## Density and volume per atom of crystals that contain carbon from calculation

The table lists the density and volume per atom of 9 crystals that contain carbon, calculated with MACE-MPA-0 in MACE 0.3.16. Mean atomic masses are obtained from the chemical formula, not from the calculations. Whether every crystal listed here can be synthesized is not established by these calculations. Some are known only as hypothetical structures.

| crystal | structure | density (g/cm³) | mean atomic mass (u) | volume per atom (Å³) |
|---|---|---|---|---|
| Zr4Al2CO | P312 | 5.51 | 55.86 | 16.824 |
| Mg2Co3Pt3C2 | P-4m2 | 11.05 | 83.47 | 12.540 |
| Ti2CN | Pmmn | 5.15 | 30.44 | 9.820 |
| Ta2C | I4/mcm | 15.90 | 124.64 | 13.020 |
| MoSiC2 | P3m1 | 5.33 | 37.01 | 11.528 |
| ZrHf2CN2 | I4mm | 11.23 | 81.37 | 12.036 |
| ScZnAuC2 | P-4m2 | 7.42 | 66.27 | 14.836 |
| ZrSiC2 | Pmm2 | 4.94 | 35.83 | 12.033 |
| HfTiSi8C10 | Cm | 4.20 | 28.56 | 11.303 |

The volume per atom ranges from 9.820 Å³ for Ti2CN to 16.824 Å³ for Zr4Al2CO. The mean atomic mass and the volume per atom tend to rise together: a higher mean atomic mass usually comes with a larger volume per atom. Mg2Co3Pt3C2 does not follow this tendency: its mean atomic mass is higher than that of Zr4Al2CO (83.47 u compared with 55.86 u), yet its volume per atom is smaller (12.540 Å³ compared with 16.824 Å³).